**Density of states near the Fermi level and work function of films that contain tantalum**

Here are density of states near the Fermi level and work function for 13 films that contain tantalum. All values come from rev-vdW-DF2 calculations run in CP2K. All geometries had been relaxed with PBE before this step.

| crystal | crystal structure | film | DOS within 0.2 eV of the Fermi level (states/eV per atom) | work function (eV) |
|---|---|---|---|---|
| ZrTaNb2Tc4(110) | – | 9 Å, Zr at the surface | 0.948 | 4.63 |
| TiTaMo2Si4(100) | – | 8 Å, Ta at the surface | 0.596 | 4.73 |
| TaNbAsP(010) | Imm2 | 5.2 Å | 0.971 | 4.66 |
| HfTaC2(11-20) | R-3m | 9.7 Å | 0.385 | 4.05 |
| TaW2N3(11-20) | P-6m2 | 7.3 Å | 0.442 | 4.75 |
| TaMoN2(11-20) | P6_3/mmc | 5.8 Å | 0.416 | 4.14 |
| TaNbAl6(010) | C2/m | 9.6 Å | 0.447 | 4.66 |
| TaWMo(11-20) | P3m1 | 6.8 Å | 0.983 | 5.03 |
| Ta2NbV2C5(010) | Immm | 8.8 Å | 0.475 | 4.20 |
| ZrTa2C3(010) | Pmmn | 4.6 Å | 0.362 | 3.52 |
| TiTa(110) | CsCl type | 11.6 Å | 1.821 | 4.77 |
| Ta2NbSi6(001) | C222 | 19.8 Å | 0.583 | 4.56 |
| Ta2Se(100) | P4/nmm | 6.7 Å | 0.931 | 4.16 |

The density of states near the Fermi level runs from 0.362 states/eV per atom for ZrTa2C3(010) up to 1.821 states/eV per atom for TiTa(110). There is a general tendency for a higher density of states near the Fermi level to come with a larger work function. Compare Ta2Se(100) with TaW2N3(11-20): density of states near the Fermi level is 0.931 states/eV per atom and 0.442 states/eV per atom, work function is 4.16 eV and 4.75 eV. So Ta2Se(100) has the higher density of states near the Fermi level but the smaller work function. Mean density of states near the Fermi level: 0.407 states/eV per atom for the 3 crystals that contain carbon, 0.814 states/eV per atom for all others.